The following table gives volume per atom and density for 9 crystals that contain zinc. These are calculated values, obtained with SevenNet at the SevenNet-0+D3(BJ) level. Unlike the other columns, the mean atomic mass is fixed by the formula and not calculated.

| crystal | structure | mean atomic mass (u) | volume per atom (Å³) | density (g/cm³) |
|---|---|---|---|---|
| Zn4SeS3 | P-43m | 54.6 | 20.3 | 4.473 |
| Zn2SnO4 | I-42d | 44.8 | 12.3 | 6.030 |
| MgZn3O4 | P3m1 | 35.6 | 12.1 | 4.883 |
| ZnCdSe2 | P3m1 | 83.9 | 25.6 | 5.443 |
| Zn5CdS6 | Amm2 | 52.6 | 21.8 | 4.019 |
| ZnCdO2 | P3m1 | 52.4 | 14.3 | 6.098 |
| ZnSnP2 | I-42d | 61.5 | 22.4 | 4.560 |
| ZnGa2SiAs4 | I-42m | 66.6 | 22.3 | 4.968 |
| ScZnGaO4 | R3m | 34.9 | 11.5 | 5.053 |

No clear trend links density with volume per atom across these crystals. For reference, density is mean atomic mass over volume per atom. Taking u and Å³, the quotient times 1.6605 is the density in g/cm³.